**Density of states near the Fermi level and basal-plane product of resistivity and mean free path of crystals of space group I4/mmm**

The values in the following table are density of states near the Fermi level and basal-plane product of resistivity and mean free path for 16 crystals of space group I4/mmm, all computed with r2SCAN in the unnamed code. The crystal structures had been relaxed with PBEsol before these calculations.

| crystal | DOS within 0.2 eV of the Fermi level (states/eV per atom) | basal-plane product of resistivity and mean free path (×10⁻¹⁶ Ω m²) |
|---|---|---|
| RbO2 | 1.86 | 22.80 |
| Ti2InCu | 1.16 | 5.73 |
| Ti2AlPt | 1.11 | 5.63 |
| Ti2AlCu | 1.09 | 6.42 |
| RbS2 | 1.08 | 33.16 |
| RbSe2 | 0.99 | 36.06 |
| RbN2 | 0.63 | 23.04 |
| HfF2 | 0.52 | 25.14 |
| BaPd2As2 | 0.42 | 16.84 |
| TaNi2 | 0.39 | 12.24 |
| Pd2BC2 | 0.35 | 10.29 |
| Ag2BC2 | 0.33 | 8.58 |
| BaAg2As2 | 0.33 | 42.18 |
| LaC2 | 0.32 | 14.72 |
| YC2 | 0.24 | 12.25 |
| LuC2 | 0.22 | 11.38 |

Basal-plane product of resistivity and mean free path and density of states near the Fermi level do not appear to be connected in any clear way here. Averaged over the 3 crystals that contain titanium, the basal-plane product of resistivity and mean free path is 5.93 ×10⁻¹⁶ Ω m². For the rest it is 20.67 ×10⁻¹⁶ Ω m².